For 12 point defects in crystals that contain lithium, the table gives the maximum shift of a host atom, outward shift of the neighbours and defect formation energy. These are calculated values, obtained with MACE-MPA-0 in MACE.

```
crystal,crystal structure,defect,max. shift of a host atom (Å),mean outward shift of neighbours (Å),defect formation energy (eV)
Li2MgZnAg4,R-3m,"Mg-on-Li antisite, cell of 32 atoms",0.06,0.03,0.046
Li2Ga2SiGe,P-4m2,"Ge-on-Ga antisite, cell of 24 atoms",0.06,0.04,0.462
LiO,P6_3/mmc,"O vacancy, cell of 31 atoms",0.20,-0.06,1.030
LiBC,P6_3/mmc,"B-on-C antisite, cell of 54 atoms",0.06,0.06,1.472
Li16Nb2N8O,R-3,"Li vacancy (next to 5 Li and 4 N), cell of 26 atoms",0.29,-0.08,1.600
Na2LiRh3O6,C2/m,"Na vacancy, cell of 35 atoms",0.44,0.02,1.834
Sr2LiGe3,Pnnm,"Sr vacancy (11-fold site), cell of 47 atoms",0.13,-0.06,2.308
LiZnPS4,I-4,"Zn-on-P antisite, cell of 35 atoms",0.23,0.22,2.514
Li2CdGeO4,C222_1,"Cd vacancy, cell of 31 atoms",0.27,0.13,4.574
NaLiNb2O6,R3,"Li-on-Nb antisite (site 1 of 2), cell of 40 atoms",0.55,0.18,11.115
LiAlO2,R-3m,"Al vacancy, cell of 27 atoms",0.14,0.14,11.627
NaLiTaNbO6,R3,"Nb vacancy, cell of 39 atoms",1.09,0.49,14.637
```

If we compare two crystals, the one with the higher defect formation energy will in most cases also have the larger outward shift of the neighbours. The Li vacancy in Li16Nb2N8O and the Mg-on-Li antisite in Li2MgZnAg4 go against the tendency. Although the defect formation energy of the Li vacancy in Li16Nb2N8O is higher (1.600 eV versus 0.046 eV), its outward shift of the neighbours is smaller than that of the Mg-on-Li antisite in Li2MgZnAg4 (-0.08 Å versus 0.03 Å). Compare also the Sr vacancy in Sr2LiGe3 with the Ge-on-Ga antisite in Li2Ga2SiGe: with 2.308 eV against 0.462 eV, the defect formation energy of the Sr vacancy in Sr2LiGe3 is higher, and still the outward shift of the neighbours of the Sr vacancy in Sr2LiGe3 is smaller, at -0.06 Å against 0.04 Å for the Ge-on-Ga antisite in Li2Ga2SiGe. Averaged over the 3 crystals that contain sodium, the outward shift of the neighbours is 0.23 Å, compared with 0.05 Å for the remaining crystals. Of all the crystals in the table, the Nb vacancy in NaLiTaNbO6 has the largest outward shift of the neighbours, 0.49 Å, and the Li vacancy in Li16Nb2N8O the smallest, -0.08 Å.

Each defect is neutral, and its energy assumes that atoms are exchanged with the pure elements.